C-axis Drude plasma energy, product of resistivity and mean free path and density of crystals that contain nickel

This table covers 6 crystals that contain nickel. It gives their c-axis Drude plasma energy, product of resistivity and mean free path and density, calculated with PBEsol. The program was VASP 6.6.1.

```
crystal,structure,c-axis Drude plasma energy (eV),resistivity × mean free path (×10⁻¹⁶ Ω m²),density (g/cm³)
Co2NiIr,P-6m2,4.551,6.518,13.11
NbNi2Si2,I4/mmm,4.289,14.128,6.99
CoNiSi4,P4/mmm,5.412,14.468,5.03
InNi3Sn2,P6/mmm,6.370,16.747,8.71
Ni2Rh,CdI2 type,6.317,4.619,10.42
HfNiRuSi2,I-4m2,5.781,12.414,9.29
```

The highest density belongs to Co2NiIr, at 13.11 g/cm³. The lowest density belongs to CoNiSi4, at 5.03 g/cm³. There is a negative tendency. Where the product of resistivity and mean free path is larger, the density is mostly lower.

Not every pair fits. For Co2NiIr the product of resistivity and mean free path is 6.518 ×10⁻¹⁶ Ω m² and the density is 13.11 g/cm³. For Ni2Rh they are 4.619 ×10⁻¹⁶ Ω m² and 10.42 g/cm³. The density of Co2NiIr is higher, although its product of resistivity and mean free path is larger. Of the crystals listed, 3 contain silicon. Mean density: 7.10 g/cm³. Mean for the remainder: 10.75 g/cm³.